## Table of Drude plasma energy, product of resistivity and mean free path and Fermi velocity for crystals of three elements

Below are 6 crystals of three elements with their Drude plasma energy, product of resistivity and mean free path and Fermi velocity. The values come from LDA calculations in SIESTA. Before these calculations, the structures were relaxed with PBEsol.

| crystal | Drude plasma energy (eV) | resistivity × mean free path (×10⁻¹⁶ Ω m²) | mean Fermi velocity (×10⁵ m/s) |
|---|---|---|---|
| NbWMo2 (Cmmm) | 7.342 | 8.3 | 7.27 |
| WMoN2 (Pmm2) | 7.078 | 6.2 | 5.60 |
| Li2MgPb (Heusler) | 5.102 | 17.7 | 8.79 |
| HfWSi (P3m1) | 3.600 | 18.0 | 3.63 |
| WSiC2 (R3m) | 3.596 | 15.7 | 3.47 |
| HfWC (P3m1) | 1.602 | 48.4 | 2.25 |

On the whole, the Drude plasma energy is higher where the Fermi velocity is higher. Li2MgPb and NbWMo2 go against this: Li2MgPb has the higher Fermi velocity (8.79 ×10⁵ m/s against 7.27 ×10⁵ m/s), yet its Drude plasma energy is lower (5.102 eV against 7.342 eV). The extremes of Fermi velocity are Li2MgPb with 8.79 ×10⁵ m/s and HfWC with 2.25 ×10⁵ m/s.